Films with (001) faces that contain selenium compared by work function and maximum atomic spin moment

The table below lists the work function and maximum atomic spin moment of 10 films with (001) faces that contain selenium. I calculate all values with PBEsol in VASP.

```
crystal	crystal structure	film	work function (eV)	max. spin moment of an atom (μB)
Cr3Se4(001)	C2/m	11.2 Å	4.85	3.4
MnFe2Se3(001)	–	8 Å, Fe at the surface	4.46	3.8
MnNi2Se3(001)	–	8 Å, Ni at the surface	4.74	3.6
Cr5Se4O6(001)	–	7 Å, Se at the surface	4.70	2.6
GaMo4Se8(001)	F-43m	10.1 Å	4.92	0.1
ScMn2Se3(001)	–	8 Å, Mn at the surface	4.12	4.1
FeCo2Se4(001)	C2/m	5.3 Å	5.06	1.4
MnSe(001)	rock salt	10.5 Å	4.15	4.1
BaFe2Se3(001)	Pnma	8.9 Å	3.88	3.1
MnZn2Se3(001)	–	8 Å, Zn at the surface	4.53	4.0
```

The work function ranges from 3.88 eV for BaFe2Se3(001) up to 5.06 eV for FeCo2Se4(001). I see a tendency for the work function to be smaller in crystals whose maximum atomic spin moment is larger. Against this tendency, MnZn2Se3(001) has a larger maximum atomic spin moment than BaFe2Se3(001) (4.0 μB against 3.1 μB) and yet a larger work function (4.53 eV against 3.88 eV).